For 11 crystals of space group Cmce I calculated the mean nearest-neighbour distance and density with SevenNet-0, using SevenNet, and collected the results in the table below. The mean atomic mass isn't a calculated result. It follows directly from the chemical formula.

| crystal | mean atomic mass (u) | mean nearest-neighbour distance (Å) | density (g/cm³) |
|---|---|---|---|
| Sn | 118.71 | 3.284 | 6.98 |
| Ag2Te | 114.45 | 2.904 | 7.76 |
| YTeO | 77.50 | 2.524 | 6.08 |
| YSn2 | 108.78 | 3.092 | 6.60 |
| LaTeO | 94.17 | 2.605 | 6.53 |
| Ca2RuO4 | 35.03 | 2.086 | 4.54 |
| BaSiN2 | 48.36 | 2.021 | 5.07 |
| NiGe2 | 67.98 | 2.511 | 7.38 |
| MgHfO3 | 50.16 | 2.075 | 6.74 |
| YBi2 | 168.96 | 3.195 | 9.14 |
| Mg2RuO4 | 30.53 | 1.974 | 4.42 |

There is a general tendency for the mean atomic mass to be higher when the mean nearest-neighbour distance is larger, but it is a tendency, not a strict rule. Compare Sn with YBi2. Although Sn has the larger mean nearest-neighbour distance, 3.284 Å against 3.195 Å, its mean atomic mass of 118.71 u is lower than that of YBi2, 168.96 u. In this set, Sn has the largest mean nearest-neighbour distance, 3.284 Å, and Mg2RuO4 the smallest, 1.974 Å.